We calculated the density of states near the Fermi level, density and volume per atom of 9 crystals that contain silicon. The method was r2SCAN, and the program was the unnamed code.

| crystal | structure | DOS within 0.2 eV of the Fermi level (states/eV per atom) | density (g/cm³) | volume per atom (Å³) |
|---|---|---|---|---|
| Si3Sn2Pb3 | Pm | 0.25 | 6.4 | 30.757 |
| Ti3WSi3Ge | Pm | 0.45 | 6.7 | 15.036 |
| W6Si2Ge | P-62m | 0.49 | 15.3 | 14.851 |
| TiNiSi4 | R-3m | 0.32 | 4.1 | 14.609 |
| CoWSi4 | P4/mmm | 0.25 | 7.0 | 13.948 |
| Rh3Si2 | P-3m1 | 0.23 | 8.8 | 13.783 |
| Ni2Pd4Si3 | Amm2 | 0.22 | 8.9 | 13.030 |
| Si3C2 | R-3m | 0.22 | 3.1 | 11.569 |
| SiC | Cm | 0.14 | 3.2 | 10.538 |

- The volume per atom is largest for Si3Sn2Pb3 (30.757 Å³) and smallest for SiC (10.538 Å³).
- As a rule, the density of states near the Fermi level is higher where the volume per atom is larger. The rule does not always hold.
- W6Si2Ge and Si3Sn2Pb3 are a counterexample. With 30.757 Å³ against 14.851 Å³, Si3Sn2Pb3 has the larger volume per atom. But its density of states near the Fermi level is lower: 0.25 states/eV per atom, against 0.49 states/eV per atom for W6Si2Ge.
- W6Si2Ge and TiNiSi4 are close in volume per atom, with 14.851 Å³ and 14.609 Å³. In density of states near the Fermi level they are far apart, at 0.49 states/eV per atom and 0.32 states/eV per atom.